Bulk modulus, formation energy, density of states near the Fermi level and maximum zone-centre phonon frequency without LO shift for a set of crystals that contain copper

The following table gives bulk modulus, formation energy, density of states near the Fermi level and maximum zone-centre phonon frequency without LO shift for each of 16 crystals that contain copper, as calculated at the PBEsol level in the unnamed code.

```
crystal,structure,bulk modulus (GPa),formation energy (eV/atom),DOS within 0.2 eV of the Fermi level (states/eV per atom),"max. phonon at Γ, no LO shift (cm⁻¹)"
CuPtMo6,Pm-3,273.5,-0.01,0.8,270.37
AlCuIr2,P3m1,239.8,-0.12,0.8,344.63
Cu4W,I4/m,201.1,0.37,0.7,249.97
AlCuIr,P3m1,196.0,-0.20,0.4,369.32
Cu4Pt,Immm,188.8,-0.07,0.4,239.07
AlCu2Pt,I-4m2,187.0,-0.49,0.3,290.37
Al2Ni3Cu3,P-4m2,178.4,-0.35,0.3,329.50
CoCuSi2,Pmc2_1,168.1,-0.33,0.3,406.63
Al4Ni3Cu,Cmmm,163.2,-0.57,0.3,371.02
CuAgPt,half-Heusler,146.6,0.30,0.3,230.56
Sc3AlCu2,P4/mmm,91.4,-0.34,0.7,290.71
In2CuAg,Pmm2,77.2,0.10,0.3,174.86
MgCu3Se2S2,P3m1,76.0,-0.42,0.6,361.54
Cu2GeSe2S,Imm2,74.7,-0.26,0.2,294.59
NaCu2,cubic Laves,71.1,0.16,0.3,251.49
Li4CuF5,I4/mmm,64.1,-2.46,0.1,565.79
```

Among these crystals, CuPtMo6 has the highest bulk modulus (273.5 GPa), while Li4CuF5 has the lowest (64.1 GPa). When the crystals are compared pairwise, the one with the higher density of states near the Fermi level mostly has the higher bulk modulus too. Against this trend, MgCu3Se2S2 has a higher density of states near the Fermi level than AlCu2Pt (0.6 states/eV per atom versus 0.3 states/eV per atom), and still the bulk modulus of MgCu3Se2S2 is lower: 76.0 GPa against 187.0 GPa. The same kind of deviation is seen between Sc3AlCu2 and Al2Ni3Cu3. The density of states near the Fermi level of Sc3AlCu2 is higher than that of Al2Ni3Cu3 (0.7 states/eV per atom and 0.3 states/eV per atom), and yet the bulk modulus of Sc3AlCu2 is lower, at 91.4 GPa against 178.4 GPa. Among the entries, 4 contain platinum. Their mean bulk modulus is 199.0 GPa, compared with 133.4 GPa for the rest.